**Computed net spin moments per atom for a set of crystals that contain yttrium**

The net spin moments per atom in this table belong to 8 crystals that contain yttrium and result from calculations with PBE in SIESTA 5.4.2. The crystal structures were relaxed with PBEsol before these calculations. You do not need a calculation for the mean atomic mass, since the formula already gives it.

```
crystal,net moment per atom (μB),mean atomic mass (u)
Y6CoBr10 (P-1),0.1,81.8
YCoNi (Imma),0.3,68.8
YFe2 (P6_3/mmc),1.1,66.9
YCo5 (P6/mmm),1.2,63.9
Y2AlGaCo8 (Cmmm),0.7,62.2
YMnSi (P4/nmm),0.6,57.3
LaYFe2O6 (I-42m),0.6,43.5
YVO3 (P6_3/mmc),0.4,37.6
```

The net spin moment per atom and the mean atomic mass show no clear relation in this table. The net spin moment per atom ranges from 0.1 μB for Y6CoBr10 up to 1.2 μB for YCo5.